### Maximum atomic spin moment and maximum gap near the Fermi level in a set of point defects in crystals that contain bismuth

The table below gives the maximum atomic spin moment and maximum gap near the Fermi level of 8 point defects in crystals that contain bismuth. I calculated all values with HSE06@PBE in GPAW. All structures had first been relaxed using PBEsol.

```
crystal,crystal structure,defect,max. spin moment of an atom (μB),max. gap near the Fermi level (eV)
LaBiO3,R3c,"Pb-doped, cell of 30 atoms",0.2,2.92
K3BiO3,P2_13,"Pb-doped, cell of 28 atoms",0.1,2.66
Si3Bi2O9,P6_3/m,"Hf-doped, cell of 28 atoms",0.3,2.63
Al4Bi2O9,Pbam,"Al vacancy (4-fold site), cell of 29 atoms",0.4,1.79
Na3BiO4,Cmmm,"25% N, −0.8% biaxial strain in the (001) plane",0.3,1.54
AlBiO3,R3c,"Sn-doped, cell of 40 atoms",0.3,1.31
InBiS3,–,"Sn-doped, sheet, cell of 35 atoms",0.2,1.12
NbSi2BiO8,I-4m2,"P-doped, cell of 36 atoms",0.2,0.87
```

In this table, the maximum gap near the Fermi level and the maximum atomic spin moment show no clear relation to each other. With a maximum gap near the Fermi level of 2.66 eV, Pb-doped K3BiO3 is close to Hf-doped Si3Bi2O9 at 2.63 eV. Their maximum atomic spin moments, 0.1 μB and 0.3 μB, are clearly different. Pb-doped LaBiO3 has the largest maximum gap near the Fermi level in the table, at 2.92 eV, while P-doped NbSi2BiO8 has the smallest, at 0.87 eV.